The table collects calculated formation energy and minimum direct gap for 17 crystals of space group P6_3/mmc. The method was PBEsol, and the program Quantum ESPRESSO 7.5.

| crystal | formation energy (eV/atom) | minimum direct gap (eV) |
|---|---|---|
| SrIn2P2 | −0.619 | 0.3 |
| Zn4Ga2O7 | −1.625 | 1.0 |
| LiAgF2 | −1.914 | 2.0 |
| Sr3ReH7 | −0.470 | 0.9 |
| KTaO2 | −2.188 | 1.0 |
| HgP2 | 0.035 | 0.2 |
| K2LiAs | −0.417 | 0.4 |
| RbBr | −1.819 | 4.1 |
| LiNbS2 | −1.432 | 1.6 |
| BaGeO3 | −2.258 | 3.7 |
| ScN | −1.966 | 1.1 |
| Mg4Ga2O7 | −2.367 | 2.7 |
| NaLiS2 | −0.907 | 0.8 |
| SrBrF | −3.127 | 4.8 |
| LiTaSe2 | −1.054 | 1.5 |
| GaCuS2 | −0.393 | 0.5 |
| SiO2 | −2.850 | 5.5 |

As a rule, though not always, the crystals whose formation energy is higher are those whose minimum direct gap is smaller. Compare LiNbS2 with KTaO2. The formation energy of LiNbS2 is −1.432 eV/atom, that of KTaO2 −2.188 eV/atom, and yet the minimum direct gap of LiNbS2 (1.6 eV) is larger than that of KTaO2 (1.0 eV). Looking down the column for minimum direct gap, we find the largest value for SiO2 (5.5 eV) and the smallest for HgP2 (0.2 eV).